### Crystals of three elements: minimum direct gap, volume per atom and effective electron mass

For 9 crystals of three elements, we compute the minimum direct gap, volume per atom and effective electron mass with r2SCAN, using VASP, and collect the results in the table below. We do not calculate the mean atomic mass. We take it from the formula of each crystal.

```
crystal                    mean atomic mass (u)  minimum direct gap (eV)  volume per atom (Å³)  electron mass (mₑ)
NaZnF3 (cubic perovskite)                 29.07                    6.387                 12.66               0.482
Cs2ClF (R-3m)                             80.07                    5.632                 34.06               0.419
MgGeO3 (R-3)                              28.99                    4.870                  9.69               0.355
CsCaI3 (Cmcm)                            110.74                    4.045                 44.91               0.657
Li6NCl3 (P-3m1)                           16.20                    2.830                 14.02               0.474
Cs3CuS (P6_3/mmc)                         98.87                    2.017                 53.62               0.601
ZnSnO3 (Pnma)                             46.42                    2.003                 11.06               0.207
VCoSi (half-Heusler)                      45.99                    1.352                 12.99               0.382
CdHg5Se6 (P1)                            132.43                    1.121                 27.28               0.455
```

- Most crystals follow one pattern here: the larger the effective electron mass, the larger the volume per atom.
- NaZnF3 does not follow this trend. Its effective electron mass is larger than that of Cs2ClF (0.482 mₑ against 0.419 mₑ), but its volume per atom is smaller (12.66 Å³ against 34.06 Å³).
- The 3 crystals that contain caesium have a mean volume per atom of 44.20 Å³, while the others average 14.62 Å³.
- The volume per atom ranges from 9.69 Å³ for MgGeO3 up to 53.62 Å³ for Cs3CuS.